Calculations with PBE+D3(BJ), carried out in CP2K, provided the band gap, lattice parameter a and density of the 12 crystals of space group R-3m that contain sulfur given in the table.

```
crystal     band gap (eV)  a (Å)  density (g/cm³)
Cs2ZnSeSO6            3.3  5.619             4.59
RbLaS2                2.4  4.281             3.97
Sr2SO                 2.4  3.924             4.27
Ba2SO                 2.1  4.219             4.97
NaBiS2                1.5  4.036             5.22
MgS2                  0.9  3.963             2.37
AgBiS2                0.4  4.027             7.26
AgAsS2                0.2  3.701             5.54
ZnPb3S4               0.2  4.024             7.25
Bi2Te2S               0.1  4.268             7.55
AgSbS2                0.0  3.945             5.85
InAgS2                0.0  3.784             6.06
```

In general, a higher density is accompanied by a smaller band gap. Counter to this tendency, the band gap of Cs2ZnSeSO6 (3.3 eV) is larger than that of MgS2 (0.9 eV), even though the density of Cs2ZnSeSO6 is higher (4.59 g/cm³ vs 2.37 g/cm³). The 3 crystals that contain oxygen have a mean band gap of 2.6 eV, whereas the mean for the remaining crystals is 0.6 eV. The band gap varies non-monotonically down the group in the series AgAsS2 0.2 eV, AgSbS2 0.0 eV, AgBiS2 0.4 eV.